## Results for films that contain copper: band gap and electron affinity

This table gives calculated values of the band gap and electron affinity for 10 films that contain copper. All values come from HSE06 calculations run in VASP. The crystal structures were relaxed beforehand with PBEsol, a different method from the one used for these calculations.

| crystal | crystal structure | film | band gap (eV) | electron affinity (eV) |
|---|---|---|---|---|
| Li3Mg4CuN4(101) | – | 12 Å, Cu at the surface | 2.3 | 1.978 |
| YCuO2(11-20) | R-3m | 7.0 Å | 3.3 | 1.538 |
| GaCuSeS(010) | Cc | 11.5 Å | 2.3 | 3.668 |
| AlCuTe2(110) | I-42d | 4.2 Å | 2.5 | 3.478 |
| GaCuSe2(110) | I-42d | 5.9 Å | 1.4 | 4.560 |
| CuI(10-10) | wurtzite | 14.5 Å | 2.9 | 2.638 |
| AlIn2Cu3O6(100) | – | 14 Å, O at the surface | 1.3 | 5.263 |
| CuAgS(010) | Cmcm | 13.5 Å | 1.1 | 4.349 |
| InCuSe2(110) | I-42d | 4.1 Å | 2.2 | 3.701 |
| InCuTe2(110) | I-42d | 8.7 Å | 1.5 | 3.707 |

As a tendency, a crystal with a larger band gap has a smaller electron affinity. One exception is AlCuTe2(110), whose band gap of 2.5 eV is larger than the 2.3 eV of Li3Mg4CuN4(101), whilst its electron affinity, 3.478 eV, is larger than 1.978 eV. The largest band gap in the table belongs to YCuO2(11-20) and the smallest band gap to CuAgS(010).